Films with (11-20) faces: electron affinity, ionisation energy and band gap

This screening covers 10 films with (11-20) faces. For each crystal, the electron affinity, ionisation energy and band gap were computed at the HSEsol level using the unnamed code. Before these calculations, all structures had been relaxed with r2SCAN.

```json
[
  {"crystal": "Si3Sn(11-20)", "crystal structure": "P3m1", "film": "4.0 Å, H-capped", "electron affinity (eV)": 2.5, "ionisation energy (eV)": 5.924, "band gap (eV)": 3.4},
  {"crystal": "HgZnTe2(11-20)", "crystal structure": "R3m", "film": "4.4 Å", "electron affinity (eV)": 3.4, "ionisation energy (eV)": 5.750, "band gap (eV)": 2.4},
  {"crystal": "Ga2BSbAs2(11-20)", "crystal structure": "P3m1", "film": "5.8 Å", "electron affinity (eV)": 4.8, "ionisation energy (eV)": 5.385, "band gap (eV)": 0.6},
  {"crystal": "In4CdSb4S(11-20)", "crystal structure": "R3m", "film": "4.5 Å", "electron affinity (eV)": 3.6, "ionisation energy (eV)": 5.311, "band gap (eV)": 1.7},
  {"crystal": "Ga4SbAsP2(11-20)", "crystal structure": "R3m", "film": "10.2 Å", "electron affinity (eV)": 4.1, "ionisation energy (eV)": 5.247, "band gap (eV)": 1.2},
  {"crystal": "In5Sb2AsP2(11-20)", "crystal structure": "R3m", "film": "8.7 Å", "electron affinity (eV)": 3.8, "ionisation energy (eV)": 5.237, "band gap (eV)": 1.4},
  {"crystal": "NaCrS2(11-20)", "crystal structure": "R-3m", "film": "8.8 Å", "electron affinity (eV)": 3.9, "ionisation energy (eV)": 5.071, "band gap (eV)": 1.2},
  {"crystal": "AlInBiAs(11-20)", "crystal structure": "R3m", "film": "20.1 Å", "electron affinity (eV)": 4.2, "ionisation energy (eV)": 4.826, "band gap (eV)": 0.6},
  {"crystal": "Y2GaInN4(11-20)", "crystal structure": "R-3m", "film": "6.7 Å", "electron affinity (eV)": 2.5, "ionisation energy (eV)": 4.098, "band gap (eV)": 1.6},
  {"crystal": "Cs2O(11-20)", "crystal structure": "R-3m", "film": "4.1 Å", "electron affinity (eV)": 0.9, "ionisation energy (eV)": 2.588, "band gap (eV)": 1.7}
]
```

The band gap generally decreases with increasing electron affinity. This holds for most, though not necessarily all, of the crystals. Si3Sn(11-20) and Cs2O(11-20) run against this trend. Si3Sn(11-20) has the larger electron affinity (2.5 eV against 0.9 eV). Yet its band gap is larger, at 3.4 eV against 1.7 eV. Averaged over the 4 crystals that contain arsenic, the band gap is 0.9 eV. Averaged over the rest, it is 2.0 eV.